**Exercise: distance to the site's neighbours and change in volume per atom of point defects in crystals that contain lithium**

Below are 17 point defects in crystals that contain lithium. Their distance to the site's neighbours and change in volume per atom were computed at the r2SCAN level with the unnamed plane-wave code.

```
crystal      crystal structure                      defect  mean distance to neighbours (Å)  change in volume (%)
LiAuTe                    Fddd  Mg-doped, cell of 24 atoms                             2.72                  −3.1
LiIn3               Cu3Au type  Ga-doped, cell of 32 atoms                             3.12                  −1.2
LiNbO3                     R3c   V-doped, cell of 40 atoms                             1.94                  −1.2
LiAuS                     Fddd  Zn-doped, cell of 24 atoms                             2.38                  −0.4
Li5TaO5                   C2/m  Nb-doped, cell of 66 atoms                             1.99                   0.0
LiF                  rock salt   H-doped, cell of 54 atoms                             2.00                   0.1
LiLa2FeO6                  R-3  Hf-doped, cell of 40 atoms                             2.44                   0.4
Li2AuP                P6_3/mmc                    12.5% Mg                             2.56                   0.5
LiMg7                    P-6m2                    16.7% Zr                             3.15                   0.6
Li2MnCoP2                P-4m2  Zn-doped, cell of 48 atoms                             2.37                   0.6
Na4Li2MnCl8             I4/mmm   S-doped, cell of 30 atoms                             2.68                   0.7
Li2ZrTeO6                   R3  Cu-doped, cell of 40 atoms                             1.97                   0.9
KLiSe                   P4/nmm  Zn-doped, cell of 48 atoms                             2.74                   1.0
Li3Bi                    Fm-3m  Cd-doped, cell of 32 atoms                             3.01                   2.9
LiNbO2                P6_3/mmc                      25% Se                             2.61                  20.1
Li2O                      Pnma                     12.5% P                             2.46                  23.9
LiO                   P6_3/mmc                      25% As                             1.74                  31.2
```

Plotting the change in volume per atom against the distance to the site's neighbours would give a scattered picture. In this table the two show no clear connection. We now average the distance to the site's neighbours over two groups. For the 7 crystals that contain oxygen, the mean is 2.16 Å. For all others it is 2.67 Å. The distance to the site's neighbours hardly separates Hf-doped LiLa2FeO6 from Li2O with 12.5% P: 2.44 Å against 2.46 Å. The change in volume per atom separates them clearly: 0.4 % against 23.9 %.